# Crystals that contain nitrogen compared by band gaps

The table lists the band gaps of 10 crystals that contain nitrogen, calculated with PBE0@PBE in GPAW. The calculations start from structures that had already been relaxed with LDA. Mean atomic masses are taken from the formulas, not from the calculations.

| crystal | structure | band gap (eV) | mean atomic mass (u) |
|---|---|---|---|
| Al2GaInN4 | I-4 | 4.114 | 37 |
| SrZrN2 | R-3m | 1.843 | 52 |
| YAlN2 | P-6m2 | 2.260 | 36 |
| YAlGa2N4 | Pm | 3.617 | 39 |
| GaAlN2 | R3m | 4.857 | 31 |
| Ga3AlN4 | Cm | 4.581 | 37 |
| MgGeN2 | Pna2_1 | 4.963 | 31 |
| Ga2InN3 | P3m1 | 2.317 | 49 |
| Mg4Si3GeN8 | P1 | 6.022 | 23 |
| Ge3N4 | Fd-3m | 4.136 | 39 |

No crystal in the table exceeds the band gap of Mg4Si3GeN8, 6.022 eV, and none falls below that of SrZrN2, 1.843 eV. In general, the mean atomic mass decreases as the band gap increases, though not in every case. Compare Ge3N4 and YAlN2. With 4.136 eV, the band gap of Ge3N4 is larger than the 2.260 eV of YAlN2, yet its mean atomic mass, 39 u, is higher than 36 u. Crystals that contain germanium, 3 in number, average 5.040 eV in band gap, compared with 3.370 eV for the rest.